Here we compare 8 crystals of space group Imm2 in terms of their density of states near the Fermi level and net spin moment per atom. The values were computed with r2SCAN, using the unnamed plane-wave code. All structures were first relaxed with PBEsol and then used as they were.

```
crystal	DOS within 0.2 eV of the Fermi level (states/eV per atom)	net moment per atom (μB)
LaSmPt2Rh2	0.9	0.9
MnFe2Co2	0.9	2.3
FeCoNi	0.8	1.7
FeCoTe2	0.6	0.9
Mn3FeNiPd3	0.5	2.1
Zn2CuO3	0.5	0.2
KCrBiO3	0.3	0.6
VSi4C5	0.2	0.1
```

The net spin moment per atom spans a range from 0.1 μB for VSi4C5 to 2.3 μB for MnFe2Co2. There is a general tendency for the net spin moment per atom to be larger where the density of states near the Fermi level is higher. A counterexample is provided by LaSmPt2Rh2 and Mn3FeNiPd3. With a density of states near the Fermi level of 0.9 states/eV per atom, LaSmPt2Rh2 lies above Mn3FeNiPd3 at 0.5 states/eV per atom, but its net spin moment per atom, at 0.9 μB, is smaller than the 2.1 μB found for Mn3FeNiPd3. A useful split is between the 4 crystals that contain iron and the others. The mean net spin moment per atom is 1.8 μB for the former and 0.5 μB for the latter.